### Calculated formation energy and net spin moment per atom for crystals that contain cobalt

For 14 crystals that contain cobalt, the formation energy and net spin moment per atom given here were computed with PBE, using VASP.

| crystal | formation energy (eV/atom) | net moment per atom (μB) |
|---|---|---|
| Fe2CoO4 (F-43m) | −1.071 | 1.164 |
| Hf6Co16Si7 (Fm-3m) | −0.689 | 0.000 |
| Hf4Co2C (Fd-3m) | −0.500 | 0.000 |
| Hf10CoSb5 (I422) | −0.464 | 0.048 |
| ScFe2Co2Ge2 (Pnnm) | −0.347 | 0.880 |
| Al2FeCo (Pmc2_1) | −0.301 | 0.566 |
| In6CoCu2Pd3 (P2/m) | −0.246 | 0.040 |
| NbCo3Rh3W (P-4m2) | −0.245 | 0.087 |
| VCr7Co4As12 (Pm) | −0.229 | 0.139 |
| TiCo2As12 (C2/c) | −0.219 | 0.000 |
| CoPdB (Fdd2) | −0.176 | 0.000 |
| CoNi2Pd3 (Fd-3m) | 0.006 | 0.645 |
| Ga2Co21C6 (Fm-3m) | 0.039 | 0.615 |
| CoSn2Pb (Cmce) | 0.106 | 0.000 |

Taking only the 3 crystals that contain iron, the net spin moment per atom averages 0.870 μB, whereas the others average 0.143 μB. Plotted against each other, the formation energy and the net spin moment per atom of these crystals scatter without a clear trend.